**A computational survey of ionisation energy, mean nearest-neighbour distance and band gap in films that contain phosphorus**

The ionisation energy, mean nearest-neighbour distance and band gap of 7 films that contain phosphorus were determined by PBEsol calculations in VASP and are presented below.

| crystal | crystal structure | film | ionisation energy (eV) | mean nearest-neighbour distance (Å) | band gap (eV) |
|---|---|---|---|---|---|
| Li4PC2N3(110) | Amm2 | 4.0 Å | 4.94 | 1.5738 | 3.4 |
| AlP(11-20) | wurtzite | 7.7 Å | 5.87 | 2.3254 | 1.8 |
| GaIn4As2P3(11-20) | R3m | 4.2 Å | 5.32 | 2.4628 | 1.7 |
| Al2GaInP4(11-20) | P3m1 | 9.8 Å | 5.50 | 2.3598 | 1.5 |
| AlInAsP(010) | Cc | 12.2 Å | 5.31 | 2.4249 | 1.2 |
| GaInP2(11-20) | P3m1 | 6.0 Å | 5.54 | 2.3800 | 1.0 |
| Ca4P2O(100) | I4/mmm | 8.9 Å | 2.94 | 2.5078 | 0.9 |

In general, the band gap is smaller where the mean nearest-neighbour distance is larger, although the relation is not strict. This tendency is not without exceptions. Although GaIn4As2P3(11-20) has the larger mean nearest-neighbour distance (2.4628 Å against 2.3800 Å for GaInP2(11-20)), its band gap of 1.7 eV is larger than that of GaInP2(11-20), 1.0 eV. The mean nearest-neighbour distance ranges from 1.5738 Å for Li4PC2N3(110) to 2.5078 Å for Ca4P2O(100).